Films with (11-20) faces: minimum direct gap, electron affinity and ionisation energy

Calculations with PBEsol+D3(BJ) in GPAW gave the minimum direct gap, electron affinity and ionisation energy shown here. The table contains 9 films with (11-20) faces. Atomic positions and cells were relaxed beforehand with PBEsol.

| crystal | crystal structure | film | minimum direct gap (eV) | electron affinity (eV) | ionisation energy (eV) |
|---|---|---|---|---|---|
| AlGaSbP(11-20) | P3m1 | 16.4 Å | 0.40 | 4.193 | 4.60 |
| Ga2AsN(11-20) | P3m1 | 5.4 Å | 0.99 | 4.495 | 5.05 |
| In2PN(11-20) | P3m1 | 7.6 Å | 0.73 | 4.511 | 5.22 |
| TlAgSe2(11-20) | R3m | 6.5 Å | 0.22 | 5.061 | 5.28 |
| Al2PN(11-20) | R3m | 6.9 Å | 1.34 | 3.952 | 5.28 |
| Al2GaAsP2(11-20) | P3m1 | 3.9 Å | 2.17 | 3.658 | 5.65 |
| ZnHgS2(11-20) | P3m1 | 7.9 Å | 1.57 | 4.369 | 5.93 |
| ZnS(11-20) | wurtzite | 5.7 Å | 2.79 | 3.438 | 6.23 |
| LiBr(11-20) | – | 8 Å, Br at the surface | 5.04 | 2.163 | 7.21 |

Crystals with a higher ionisation energy mostly have a larger minimum direct gap as well. This is a tendency, and exceptions occur. Against the trend, the minimum direct gap of TlAgSe2(11-20) is smaller than that of Ga2AsN(11-20), at 0.22 eV against 0.99 eV. This holds although the ionisation energy of TlAgSe2(11-20) is higher, at 5.28 eV against 5.05 eV.